Below are 6 crystals of space group R3m that contain chlorine. The minimum direct gaps in the table come from LDA (VWN) calculations run in FLEUR MaX-R8.1. These runs start from structures that had already been relaxed with rev-vdW-DF2. The mean atomic mass is given by the composition, so it does not come out of the calculations.

| crystal | minimum direct gap (eV) | mean atomic mass (u) |
|---|---|---|
| AuBiNCl | 0.6 | 113.9 |
| CuBiNCl | 0.7 | 80.5 |
| BaSnPCl | 1.1 | 80.6 |
| AgBiNCl | 1.3 | 91.6 |
| Ga2PCl | 1.6 | 51.5 |
| LaAgNCl | 2.2 | 74.1 |

LaAgNCl has the largest minimum direct gap in the table at 2.2 eV, and AuBiNCl the smallest minimum direct gap at 0.6 eV. There is a tendency for the minimum direct gap to be smaller where the mean atomic mass is higher.

AgBiNCl and CuBiNCl go against this: the mean atomic mass of AgBiNCl is higher (91.6 u against 80.5 u), yet its minimum direct gap is larger (1.3 eV against 0.7 eV). For the 3 crystals that contain bismuth, the mean minimum direct gap comes to 0.9 eV, compared with 1.6 eV for all other entries.

The calculations do not settle whether each of these crystals can be made. Some are paper structures only.